Calculations with r2SCAN+rVV10 in VASP provide the maximum gap near the Fermi level and maximum atomic spin moment of the 9 point defects in crystals that contain titanium compiled below. The calculations used structures previously relaxed with r2SCAN.

| crystal | crystal structure | defect | max. gap near the Fermi level (eV) | max. spin moment of an atom (μB) |
|---|---|---|---|---|
| Mg2TiGeO6 | R3 | Ga-doped, cell of 40 atoms | 3.73 | 0.1 |
| TiSi3O8 | P2/m | 6.25% N | 1.43 | 0.6 |
| TiSiO4 | F-43m | Si vacancy, cell of 23 atoms | 3.62 | 0.8 |
| TiSn3S8 | R-3m | P-doped, cell of 24 atoms | 0.57 | 0.3 |
| HfTi2Si3C6 | P31m | Ti vacancy, cell of 35 atoms | 0.41 | 0.3 |
| MgTiO3 | R-3 | 25% Nb | 3.76 | 0.4 |
| TiZn2O4 | P4_322 | Au-doped, cell of 28 atoms | 0.31 | 0.5 |
| HfTiO4 | I-4m2 | Hf vacancy, cell of 29 atoms | 2.36 | 1.1 |
| TiO2 | P4_2/mnm | Ti vacancy, cell of 23 atoms | 1.37 | 0.9 |

MgTiO3 with 25% Nb has the largest maximum gap near the Fermi level in the table (3.76 eV), and Au-doped TiZn2O4 the smallest maximum gap near the Fermi level (0.31 eV). The table reveals no consistent connection between maximum gap near the Fermi level and maximum atomic spin moment.